**Densities of states near the Fermi level of crystals of space group F-43m**

Using VASP 6.6.1, I obtained the densities of states near the Fermi level of 8 crystals of space group F-43m at the optB88-vdW level. These calculated values are listed in the table. The crystal structures were relaxed beforehand with PBE. I obtained the mean atomic mass from the chemical formula alone, not from the calculations.

\begin{tabular}{lrr}
\hline
crystal & mean atomic mass (u) & DOS within 0.2 eV of the Fermi level (states/eV per atom) \\
\hline
CoNi2Ru & 69.35 & 1.583 \\
MnCoNi2 & 57.81 & 1.559 \\
CoNi2Pd & 70.68 & 1.351 \\
FeCoNi2 & 58.04 & 1.173 \\
TiTaCuRu & 98.36 & 0.816 \\
MgPt4Sn & 153.89 & 0.693 \\
LaMgAlAu & 96.79 & 0.454 \\
MgAu4Sn & 155.15 & 0.379 \\
\hline
\end{tabular}

On the whole, the mean atomic mass falls as the density of states near the Fermi level rises: where the density of states near the Fermi level is higher, the mean atomic mass is mostly lower. The trend breaks down for CoNi2Ru relative to MnCoNi2. Its density of states near the Fermi level is higher, at 1.583 states/eV per atom against 1.559 states/eV per atom, but its mean atomic mass is higher, at 69.35 u against 57.81 u. Of the crystals in the table, CoNi2Ru has the highest density of states near the Fermi level, 1.583 states/eV per atom, and MgAu4Sn has the lowest, 0.379 states/eV per atom. The mean density of states near the Fermi level is 1.417 states/eV per atom among the 4 crystals that contain nickel and 0.586 states/eV per atom among those that do not.